### Sodium vacancies in crystals that contain chlorine: outward shift of the neighbours and defect formation energy

The table lists the outward shift of the neighbours and defect formation energy of 9 sodium vacancies in crystals that contain chlorine. All values were calculated with PBEsol in VASP.

```
crystal      crystal structure                                                defect  mean outward shift of neighbours (Å)  defect formation energy (eV)
K4Na4AsPCl2                 Pm   Na vacancy (next to 3 Cl and 1 P), cell of 23 atoms                                 0.310                         0.470
KNa4Cl5                   Immm            Na vacancy (site 1 of 2), cell of 29 atoms                                 0.218                         4.856
Na6BrClO2                Fm-3m                          Na vacancy, cell of 39 atoms                                 0.108                         2.826
NaCl                 rock salt                          Na vacancy, cell of 53 atoms                                 0.099                         1.347
Na2CdCl4                  Pbam                          Na vacancy, cell of 27 atoms                                 0.083                         4.710
NaClO4                    Cmcm                          Na vacancy, cell of 35 atoms                                 0.032                         5.511
Na2Ti3Cl8                  R3m            Na vacancy (site 1 of 2), cell of 25 atoms                                 0.015                         1.179
NaSr2ClO6                Fm-3m                          Na vacancy, cell of 39 atoms                                 0.011                         2.765
Na3BrCl2                I4/mmm  Na vacancy (next to 4 Br and 2 Cl), cell of 29 atoms                                -0.008                         4.520
```

Of all crystals listed, the Na vacancy in NaClO4 has the highest defect formation energy (5.511 eV). The Na vacancy in K4Na4AsPCl2 has the lowest defect formation energy (0.470 eV). Within this set, the outward shift of the neighbours does not follow the defect formation energy in any evident way.

All defects are neutral. Their energies refer to atoms exchanged with the pure elements.